## Computed minimum direct gaps for selected crystals that contain niobium

For this exercise, the minimum direct gaps of 10 crystals that contain niobium were calculated with WC, using SIESTA 5.4.2, and collected in the table below. The structures used here had first been relaxed with a different method, PBEsol. We obtained the mean atomic mass from the formula of each crystal, not from the calculations.

| crystal | structure | mean atomic mass (u) | minimum direct gap (eV) |
|---|---|---|---|
| Ba3Nb2O8 | R-3m | 55.8 | 4.702 |
| LiNbO3 | C2/c | 29.6 | 3.616 |
| Ba2LaNbO6 | C2/m | 60.2 | 3.177 |
| NbBiO4 | Pnna | 61.0 | 2.945 |
| LiNbAlBiO6 | Pm | 43.2 | 2.776 |
| LiNbO3 | R-3c | 29.6 | 2.578 |
| NbAlO4 | P-4m2 | 30.6 | 2.163 |
| LuNbO4 | P-4m2 | 55.3 | 1.921 |
| Na2TaNbO6 | Fm-3m | 41.6 | 1.807 |
| TaNbN2 | Pc | 75.5 | 0.735 |

Comparing the columns for minimum direct gap and mean atomic mass revealed no clear tendency in either direction. In this set, the minimum direct gap ranged from 0.735 eV for TaNbN2 to 4.702 eV for Ba3Nb2O8.